Minimum direct gaps computed for a set of crystals of space group F-43m that contain oxygen

The table lists 13 crystals of space group F-43m that contain oxygen with their minimum direct gaps. We calculated these values with HSEsol, using VASP. Structural relaxation preceded these calculations and used PBEsol. We list the mean atomic mass for reference. It derives from the formula, not from the calculations.

\begin{tabular}{lrr}
\hline
crystal & minimum direct gap (eV) & mean atomic mass (u) \\
\hline
SiGeO4 & 6.24 & 27 \\
KLaHfTiO6 & 3.83 & 50 \\
MgZnAl4O8 & 6.22 & 23 \\
Mg4TiSnO8 & 4.66 & 28 \\
SiCO4 & 7.60 & 17 \\
Mg4ZrSnO8 & 4.22 & 31 \\
BaSrHfTiO6 & 3.95 & 55 \\
LaTiAlPbO6 & 4.11 & 52 \\
Mg4SiSnO8 & 4.88 & 27 \\
ZrSiO4 & 6.51 & 31 \\
SrMgHfTiO6 & 3.00 & 43 \\
KLaHfPbO6 & 4.34 & 66 \\
TiSiO4 & 6.09 & 23 \\
\hline
\end{tabular}

Among these crystals, the minimum direct gap is largest for SiCO4 (7.60 eV). It is smallest for SrMgHfTiO6 (3.00 eV). We observe an inverse trend between the minimum direct gap and the mean atomic mass. Exceptions may occur. KLaHfPbO6 and SrMgHfTiO6 form an exception. KLaHfPbO6 leads in minimum direct gap, with 4.34 eV against 3.00 eV. Its mean atomic mass is higher nonetheless, with 66 u against 43 u. Averaged over the 5 crystals that contain silicon, the minimum direct gap is 6.26 eV. The other crystals give a mean of 4.29 eV.